### Selected crystals that contain selenium and their calculated band gaps

Listed below are 7 crystals that contain selenium together with their band gaps. These quantities were computed with LAK, and the calculations were run in VASP 6.6.1. Prior to these calculations, the structures were relaxed with r2SCAN. Of the quantities listed, the mean atomic mass alone is taken from the formula and not from the calculations.

```
crystal           mean atomic mass (u)  band gap (eV)
Hg2PbTe2Se (Cm)                    157           0.78
NaLiSe2 (P-6m2)                     47           1.05
InAu2BSe4 (I-4)                    104           0.16
NaHSeO4 (P2_1/c)                    24           4.45
Na4Mg2SeS3 (P1)                     32           3.29
Pb3TeSe2 (Immm)                    151           0.92
Ti5Se4 (I4/m)                       62           0.00
```

The band gap and the mean atomic mass vary largely in opposite directions: a larger band gap usually coincides with a lower mean atomic mass. One deviation concerns Hg2PbTe2Se and Ti5Se4. The band gap is larger for Hg2PbTe2Se, at 0.78 eV against 0.00 eV, but the mean atomic mass of Hg2PbTe2Se, 157 u, is higher than that of Ti5Se4, 62 u. The band gap ranges from 0.00 eV for Ti5Se4 to 4.45 eV for NaHSeO4.